Crystals that contain fluorine: calculated band gaps

Below are 16 crystals that contain fluorine. Their band gaps come from HSE06@PBE calculations carried out in GPAW. A relaxation with PBEsol preceded these calculations and fixed the structures. Only the mean atomic mass is taken from the formula. The other values are calculated.

```
crystal            band gap (eV)  mean atomic mass (u)
Na4ClF3 (Pm-3m)             7.57                 23.05
CaMgF4 (P4/mmm)             8.58                 23.40
Al2GaF9 (P-3m1)             8.63                 24.56
CaF2 (rutile)               9.09                 26.02
K2SnF6 (P-3m1)              7.67                 34.54
ZnPdF6 (R-3)                3.81                 35.72
PdF4 (I4_1md)               2.82                 36.48
GeF2 (Pnma)                 5.08                 36.88
K2ZnCdF6 (P4/mmm)           4.97                 37.00
CsAs4F13 (I-4)              6.89                 37.75
Na2InAgF6 (Fm-3m)           2.73                 38.27
Ag2SiF6 (Fm-3m)             4.41                 39.76
InF3 (R-3c)                 6.35                 42.95
Mg3Br4F2 (I4/mmm)           4.53                 47.84
BaSrNF (R3m)                2.65                 64.49
SnPbF4 (R-3m)               4.44                 66.98
```

Comparing any two crystals, the one with the higher mean atomic mass usually has the smaller band gap. InF3 and ZnPdF6 go against this tendency: InF3 has the higher mean atomic mass (42.95 u against 35.72 u), yet its band gap, 6.35 eV, is larger than that of ZnPdF6, 3.81 eV. CaF2 has the largest band gap in the table, 9.09 eV, and BaSrNF the smallest, 2.65 eV. The mean atomic mass is 37.75 u for CsAs4F13 and 38.27 u for Na2InAgF6, nearly the same. The band gap, however, is 6.89 eV for CsAs4F13 and 2.73 eV for Na2InAgF6.